**Density, volume per atom and Fermi velocity of crystals that contain bismuth**

For 9 crystals that contain bismuth, density, volume per atom and Fermi velocity were calculated with r2SCAN, using VASP 6.6.1. Mean atomic masses come from the formulas, not from the calculations.

| crystal | structure | mean atomic mass (u) | density (g/cm³) | volume per atom (Å³) | mean Fermi velocity (×10⁵ m/s) |
|---|---|---|---|---|---|
| GaBi | CsCl type | 139 | 9.169 | 25.24 | 12.32 |
| Mg2Bi | I4/mmm | 86 | 5.586 | 25.52 | 10.25 |
| InAgBi | Imm2 | 144 | 9.517 | 25.11 | 9.86 |
| AgBi | NiAs type | 158 | 10.262 | 25.64 | 8.88 |
| PtBi2 | CdI2 type | 204 | 12.240 | 27.72 | 8.65 |
| InBi | NiAs type | 162 | 8.673 | 31.00 | 8.41 |
| InAuBi | half-Heusler | 174 | 10.816 | 26.65 | 8.33 |
| BiP | WC type | 120 | 8.011 | 24.87 | 8.31 |
| Ni2BiAs | P-6m2 | 100 | 9.965 | 16.72 | 5.95 |

Of all crystals here, GaBi has the highest Fermi velocity and Ni2BiAs the lowest. Here the Fermi velocity says little about the density. A similar Fermi velocity need not mean a similar density. InAuBi has 8.33 ×10⁵ m/s and 10.816 g/cm³, BiP has 8.31 ×10⁵ m/s and 8.011 g/cm³.